### Crystals of space group P6/mmm: volume per atom and density

For 8 crystals of space group P6/mmm, the volume per atom and density were calculated with PET-MAD-S 1.6 using UPET, and the results are collected in the table below. The mean atomic mass is determined by the formula and does not depend on the calculations.

```
crystal,volume per atom (Å³),mean atomic mass (u),density (g/cm³)
NaAu2,19.152,139,12.0
SrPd5,18.548,103,9.2
KAu2,28.505,144,8.4
HfAl2,17.435,77,7.4
YCd2,24.170,105,7.2
CaZn5,17.049,61,6.0
YP2,18.600,50,4.5
ZrBe5,10.376,23,3.6
```

The density ranges from 3.6 g/cm³ for ZrBe5 to 12.0 g/cm³ for NaAu2. On the whole, the mean atomic mass is higher where the density is higher. NaAu2 and KAu2 go against this tendency. The density is higher for NaAu2 (12.0 g/cm³) than for KAu2 (8.4 g/cm³), whereas the mean atomic mass of NaAu2, 139 u, is lower than that of KAu2, 144 u. Density is the mean atomic mass divided by the volume per atom. For KAu2 the mean atomic mass is higher than for NaAu2, but the volume per atom is larger as well (28.505 Å³ against 19.152 Å³), and this is enough to make KAu2 the less dense of the two.